Calculated effective hole mass and band gap of crystals that contain gallium

For this exercise we take 14 crystals that contain gallium and tabulate their effective hole mass and band gap. Every value was calculated with PW91, using SIESTA. It should be borne in mind that the atomic positions and cell shapes come from a prior relaxation with PBEsol.

| crystal | hole mass (mₑ) | band gap (eV) |
|---|---|---|
| Sc2AlGaO6 (R3) | 1.610 | 4.404 |
| GaInB2N4 (I-4) | 1.108 | 2.847 |
| Sc2GaInO6 (P-3m1) | 0.697 | 2.215 |
| Sc2Al3Ga2N7 (Cm) | 0.527 | 2.064 |
| Al5GaP6 (P3m1) | 0.404 | 1.707 |
| BaZrGa2O6 (P4/mmm) | 1.106 | 1.577 |
| AlGa3AsP3 (R3m) | 0.232 | 1.492 |
| ScGaN2 (R-3m) | 0.631 | 1.437 |
| Al5GaAs6 (P3m1) | 0.253 | 1.340 |
| Al4GaInSb2As4 (Cm) | 0.328 | 0.848 |
| AlGa2As3 (P3m1) | 0.145 | 0.719 |
| Sc2AlGaN4 (R3m) | 0.671 | 0.718 |
| Al2GaIn2As5 (Cm) | 0.124 | 0.698 |
| Ga2InN3 (P3m1) | 0.340 | 0.420 |

- The largest effective hole mass in the table belongs to Sc2AlGaO6, at 1.610 mₑ, and the smallest to Al2GaIn2As5, at 0.124 mₑ.
- Crystals with a larger effective hole mass tend, on the whole, to have a larger band gap as well.
- Compare Sc2AlGaN4 with AlGa3AsP3. The effective hole mass of Sc2AlGaN4 is larger (0.671 mₑ against 0.232 mₑ), while its band gap is smaller (0.718 eV against 1.492 eV).
- Splitting the table, the mean effective hole mass is 1.138 mₑ for the 3 crystals that contain oxygen and 0.433 mₑ for the remaining ones.

With PW91, the calculated band gaps are generally smaller than measured ones.